The table lists mean nearest-neighbour distance, density, formation energy and band gap for 20 crystals that contain selenium. We compute every value with r2SCAN+rVV10, running the unnamed code.

| crystal | structure | mean nearest-neighbour distance (Å) | density (g/cm³) | formation energy (eV/atom) | band gap (eV) |
|---|---|---|---|---|---|
| Se2C | Pa-3 | 1.69 | 3.205 | 0.681 | 2.6 |
| Sc4Te2SeS3 | Cm | 2.66 | 4.175 | -1.866 | 0.5 |
| SeO2 | P2_12_12_1 | 1.68 | 4.294 | -0.733 | 3.8 |
| SrAlGaSe4 | P4/nbm | 2.52 | 4.481 | -1.345 | 2.3 |
| Mg2Zn3CdSe5S | P3m1 | 2.48 | 4.520 | -1.012 | 1.7 |
| GaInSeS2 | Cmc2_1 | 2.35 | 4.663 | -0.820 | 1.9 |
| Ge4TeSeSO | Pm | 2.32 | 5.006 | -0.330 | 0.6 |
| GaSe | P-6m2 | 2.44 | 5.033 | -0.677 | 1.4 |
| ScGe2SbSe5 | P3m1 | 2.73 | 5.457 | -0.680 | 0.7 |
| HfSnSeS3 | C2/m | 2.57 | 5.496 | -1.127 | 0.2 |
| Zn2SeS | C2/m | 2.52 | 5.799 | -0.637 | 0.0 |
| Ti3Te5Se | R3 | 2.66 | 5.970 | -0.912 | 0.0 |
| WPbSe4 | I4_1/a | 2.44 | 6.832 | -0.295 | 0.6 |
| GeBi2Se4 | R3m | 2.81 | 6.891 | -0.330 | 0.3 |
| NbW2MoSe4S4 | P-6m2 | 2.49 | 7.038 | -0.889 | 0.0 |
| SnPb3Se4 | C2/m | 2.75 | 7.062 | -0.439 | 0.2 |
| TiTaTe2Se2 | P-6m2 | 2.69 | 7.122 | -0.784 | 0.0 |
| NbWTeSe3 | P3m1 | 2.60 | 7.830 | -0.636 | 0.0 |
| Hg2TeSe | R3m | 2.70 | 7.922 | -0.176 | 0.0 |
| W2Mo2Te7Se | Pm | 2.71 | 8.306 | -0.235 | 0.0 |

If we compare any two crystals, the one with the larger band gap most often has the lower density. One exception shows up with SnPb3Se4 and Zn2SeS: SnPb3Se4 has the larger band gap (0.2 eV against 0.0 eV), and still its density is higher, 7.062 g/cm³ against 5.799 g/cm³.